# Crystals that contain rubidium compared by mean nearest-neighbour distance and formation energy

For this exercise we calculated the mean nearest-neighbour distance and formation energy of 9 crystals that contain rubidium with PET-OMAD-S, using UPET, and collected the results in the table. The column with the mean atomic mass comes straight from the formula, not from the calculations.

| crystal | structure | mean nearest-neighbour distance (Å) | mean atomic mass (u) | formation energy (eV/atom) |
|---|---|---|---|---|
| RbLi2CuS2 | P-6m2 | 2.7439 | 38 | −0.34 |
| Rb2Ge2Br3Cl3 | P-4m2 | 2.8521 | 66 | −1.26 |
| Rb2AgBiBr6 | P4/mmm | 2.9435 | 97 | −1.15 |
| CsRbSnI2Br4 | I-4m2 | 2.9571 | 101 | −1.26 |
| CsRb3H4 | Pm-3m | 3.0167 | 49 | −0.18 |
| Rb3La2P3 | R-3m | 3.0613 | 78 | −0.45 |
| Rb2SnI6 | Fm-3m | 3.1263 | 117 | −1.02 |
| RbCaI3 | Pnma | 3.1989 | 101 | −1.73 |
| RbSnI3 | cubic perovskite | 3.3076 | 117 | −1.01 |

No crystal in the table exceeds RbSnI3 in mean nearest-neighbour distance (3.3076 Å), and none falls below RbLi2CuS2 (2.7439 Å). Crystals with a higher mean atomic mass mostly have a larger mean nearest-neighbour distance as well, although this is a tendency rather than a strict rule. The tendency does not hold for Rb2AgBiBr6 and CsRb3H4. The mean atomic mass of Rb2AgBiBr6 is higher, 97 u against 49 u, but its mean nearest-neighbour distance, 2.9435 Å, is smaller than that of CsRb3H4, 3.0167 Å.